## Results for tin-doped crystals that contain germanium: distance to the site's neighbours, gap between filled and empty levels and substitution energy

The table lists 9 tin-doped crystals that contain germanium with their distance to the site's neighbours, gap between filled and empty levels and substitution energy. We calculated these values with r2SCAN, using the unnamed plane-wave code.

| crystal | crystal structure | defect | mean distance to neighbours (Å) | gap between filled and empty levels (eV) | substitution energy (eV) |
|---|---|---|---|---|---|
| Sc2Ge2Te4Se | Cm | Sn-doped, cell of 36 atoms | 3.09 | 0.00 | 3.2 |
| SiGe9 | I-4 | Sn-doped, cell of 40 atoms | 2.59 | 0.49 | 0.3 |
| MgGeP2 | I-42d | Sn-doped, cell of 32 atoms | 2.70 | 0.57 | 2.0 |
| MgGeN2 | Pna2_1 | Sn-doped, cell of 32 atoms | 2.04 | 3.02 | 1.2 |
| ZnAg2GeSe4 | I-4 | Sn-doped, cell of 40 atoms | 2.55 | 0.63 | −0.3 |
| Ge | P4_32_12 | Sn-doped, cell of 48 atoms | 2.63 | 0.64 | 0.4 |
| ZnGeSb2 | I-42d | Sn-doped, cell of 32 atoms | 2.63 | 0.00 | 0.5 |
| Al6Ge5 | R-3c | Sn-doped, cell of 44 atoms | 2.77 | 0.00 | 1.1 |
| GeO2 | Pbcn | Sn-doped, cell of 24 atoms | 2.02 | 2.63 | 0.3 |

In most cases, the crystals with a larger gap between filled and empty levels have a smaller distance to the site's neighbours. The trend does not hold for Sn-doped MgGeP2 and Sn-doped ZnGeSb2. Sn-doped MgGeP2 has a gap between filled and empty levels of 0.57 eV, which is larger than the 0.00 eV of Sn-doped ZnGeSb2. Its distance to the site's neighbours of 2.70 Å is still larger than the 2.63 Å of Sn-doped ZnGeSb2. The distance to the site's neighbours reaches its maximum of 3.09 Å for Sn-doped Sc2Ge2Te4Se. Its minimum, 2.02 Å, belongs to Sn-doped GeO2.

We consider neutral defects only. Their energies assume exchange of atoms with the pure elements.